Calculated values of shear modulus, elastic constant C44 and bulk modulus for crystals of space group R3m that contain selenium

Using MACE 0.3.16, MACE-MPA-0 calculations were carried out for 10 crystals of space group R3m that contain selenium. The table holds their calculated shear modulus, elastic constant C44 and bulk modulus.

```
crystal     shear modulus (GPa)  C44 (GPa)  bulk modulus (GPa)
GeSnTeSe                  13.57       15.9                28.4
ErTlTeSe                  19.90       20.4                33.7
Sn4Se3S5                  22.47       20.1                34.5
Cd4Te2SeS                 12.94       10.9                38.2
Hg4Te2SeS                 14.42       12.5                38.4
Sn4SeS7                   25.12       22.4                38.5
Hf4SeS7                   26.59       25.1                41.5
Zn4Te2SeS                 20.70       18.0                47.0
CdPbSeS                   18.08       19.2                49.5
Zr2MnCoSe2                31.84       34.7               162.0
```

A higher elastic constant C44 tended to go with a higher shear modulus. GeSnTeSe and Hg4Te2SeS went against this tendency. GeSnTeSe had the higher elastic constant C44 (15.9 GPa against 12.5 GPa), yet its shear modulus (13.57 GPa) was lower than that of Hg4Te2SeS (14.42 GPa). The elastic constant C44 was highest for Zr2MnCoSe2, with 34.7 GPa, and lowest for Cd4Te2SeS, with 10.9 GPa.